### Minimum direct gap and Debye temperature of crystals that contain sulfur

The table lists the minimum direct gap and Debye temperature of 9 crystals that contain sulfur. All values were calculated with r2SCAN in GPAW.

| crystal | structure | minimum direct gap (eV) | elastic Debye temperature (K) |
|---|---|---|---|
| In2Cu2SeS3 | C2 | 0.28 | 271.1 |
| Cd3TeS2 | P3m1 | 0.34 | 192.5 |
| PtS | P4_2/mmc | 0.70 | 238.0 |
| GaInS3 | R3c | 0.94 | 293.3 |
| Cd2SeS | Pmn2_1 | 1.16 | 198.4 |
| In2CdS4 | I-4 | 1.99 | 218.0 |
| GeS2 | P3_121 | 2.30 | 262.9 |
| LaTlS2 | R-3m | 2.87 | 212.8 |
| Li2S | P6_3/mmc | 4.16 | 517.8 |

By Debye temperature, Li2S comes out on top with 517.8 K and Cd3TeS2 at the bottom with 192.5 K. The Debye temperature and the minimum direct gap show no clear relation in this table. The 3 crystals that contain cadmium have a mean Debye temperature of 203.0 K, the rest one of 299.3 K.